Using UPET at the PET-OMAD-S+D3(BJ) level, I obtained the formation energy and volume per atom for 20 crystals of space group P3m1, as tabulated below.

| crystal | formation energy (eV/atom) | volume per atom (Å³) |
|---|---|---|
| Al3SbP2 | -0.292 | 22.374 |
| AlIn2AsP2 | -0.215 | 23.838 |
| Zn5HgTe3Se3 | -0.361 | 25.179 |
| Ga3InAs4 | -0.207 | 23.319 |
| Si5PbC6 | 0.129 | 11.282 |
| Ga5In3N8 | -0.384 | 12.663 |
| Si5GeC6 | -0.195 | 10.414 |
| MgZnTe2 | -0.510 | 29.432 |
| TiSi3C4 | -0.184 | 10.777 |
| Ga5InN6 | -0.539 | 11.827 |
| WSeS | -0.795 | 17.650 |
| Cd3Te2Se | -0.326 | 31.002 |
| GaAlN2 | -1.114 | 10.740 |
| HfTiSi4C6 | -0.102 | 11.433 |
| Al5InAs6 | -0.307 | 23.038 |
| GaInP2 | -0.226 | 22.100 |
| GaIn3As4 | -0.137 | 26.041 |
| W4Se5S3 | -0.739 | 17.910 |
| AlGaPN | -0.554 | 14.642 |
| ZnHgS2 | -0.520 | 21.409 |

I find the highest formation energy for Si5PbC6 and the lowest for GaAlN2, at 0.129 eV/atom and -1.114 eV/atom respectively. Sorting the crystals by formation energy reveals no clear pattern in the volume per atom.